Crystals of space group I4/m compared by net spin moment per atom and density of states near the Fermi level

The table below lists the net spin moment per atom and density of states near the Fermi level of 8 crystals of space group I4/m, as calculated with PBEsol in GPAW.

\begin{tabular}{lrr}
\hline
crystal & net moment per atom (μB) & DOS within 0.2 eV of the Fermi level (states/eV per atom) \\
\hline
Sr2NbRuO6 & 0.1 & 0.337 \\
Ba2CuMoSe6 & 0.1 & 0.457 \\
ZrRuPb2O6 & 0.2 & 0.299 \\
BaFe2Se4 & 0.2 & 0.733 \\
Li4TiH4 & 0.3 & 0.333 \\
Sr2CoTeO6 & 0.3 & 0.582 \\
MnAu4 & 0.8 & 0.303 \\
Fe4Ni & 2.1 & 1.079 \\
\hline
\end{tabular}

For this set of crystals, knowing the density of states near the Fermi level gives little indication of the net spin moment per atom.